The table lists the maximum gap near the Fermi level and substitution energy of 9 tin-doped crystals, calculated with PBE in VASP 6.6.1.

| crystal | crystal structure | defect | max. gap near the Fermi level (eV) | substitution energy (eV) |
|---|---|---|---|---|
| AlBO3 | R-3c | Sn-doped, cell of 40 atoms | 2.8 | 5.8 |
| ScAl2InO6 | R3 | Sn-doped, cell of 40 atoms | 2.9 | 5.8 |
| YSc2InN4 | I4/mmm | Sn-doped, cell of 32 atoms | 1.0 | 5.1 |
| BaTiO3 | R3m | Sn-doped, cell of 35 atoms | 2.6 | 4.7 |
| Al3GaAsP3 | Pmm2 | Sn-doped, cell of 32 atoms | 1.4 | 1.7 |
| Ca3SbN | Pm-3m | Sn-doped, cell of 35 atoms | 0.3 | 1.5 |
| Al2SbAs | P-4m2 | Sn-doped, cell of 32 atoms | 0.4 | 1.2 |
| Si5Ge | C2/m | Sn-doped, cell of 24 atoms | 0.5 | 0.6 |
| Si3Ge4 | R3m | Sn-doped, cell of 42 atoms | 0.4 | 0.4 |

As a rule, though with exceptions, the crystals with a higher substitution energy also have a larger maximum gap near the Fermi level. The tendency does not hold for Sn-doped Ca3SbN and Sn-doped Si5Ge. Although Sn-doped Ca3SbN has the higher substitution energy, 1.5 eV compared with 0.6 eV, its maximum gap near the Fermi level of 0.3 eV is smaller than the 0.5 eV of Sn-doped Si5Ge. For the 3 crystals that contain oxygen, the mean substitution energy is 5.4 eV. For the remaining crystals it is 1.8 eV. All defects are neutral, and their energies refer to atoms exchanged with the pure elements.